Crystals of space group P-43m and their calculated band gap and effective electron mass

The following values of band gap and effective electron mass were obtained from PBE calculations in FLEUR MaX-R8.1 for 16 crystals of space group P-43m. All calculations use crystal structures that had previously been relaxed with PBEsol. The mean atomic mass is not a result of the calculations, but follows directly from the formula.

| crystal | mean atomic mass (u) | band gap (eV) | electron mass (mₑ) |
|---|---|---|---|
| Cd4TeS3 | 84 | 0.751 | 0.097 |
| Cd4SeS3 | 78 | 0.974 | 0.107 |
| Al4Sb3As | 69 | 0.805 | 0.175 |
| KSrIn3P4 | 66 | 0.402 | 0.082 |
| Hf3SnO8 | 65 | 4.004 | 0.739 |
| NaSrIn3P4 | 64 | 0.415 | 0.061 |
| SrLiIn3P4 | 63 | 0.492 | 0.063 |
| Zn4SeS3 | 55 | 1.931 | 0.162 |
| Si3SnC4 | 31 | 1.758 | 0.567 |
| Li3NbS4 | 30 | 2.830 | 1.883 |
| InB3N4 | 25 | 3.433 | 0.892 |
| Na7LiO4 | 19 | 2.201 | 0.350 |
| Al3BN4 | 18 | 3.369 | 0.469 |
| Si3C5 | 18 | 1.347 | 0.602 |
| ScB3N4 | 17 | 2.914 | 0.504 |
| Li4SO | 13 | 2.763 | 0.441 |

- The effective electron mass is largest for Li3NbS4, at 1.883 mₑ, and smallest for NaSrIn3P4, at 0.061 mₑ.
- On the whole, a larger band gap goes together with a larger effective electron mass in this table.
- An exception is found in Li4SO and Si3C5: although the band gap of Li4SO is larger (2.763 eV against 1.347 eV), its effective electron mass is smaller than that of Si3C5 (0.441 mₑ against 0.602 mₑ).
- Separating the 3 crystals that contain phosphorus from the rest gives a mean effective electron mass of 0.069 mₑ for the former and 0.538 mₑ for the latter.

Band gaps calculated with PBE are usually smaller than measured ones.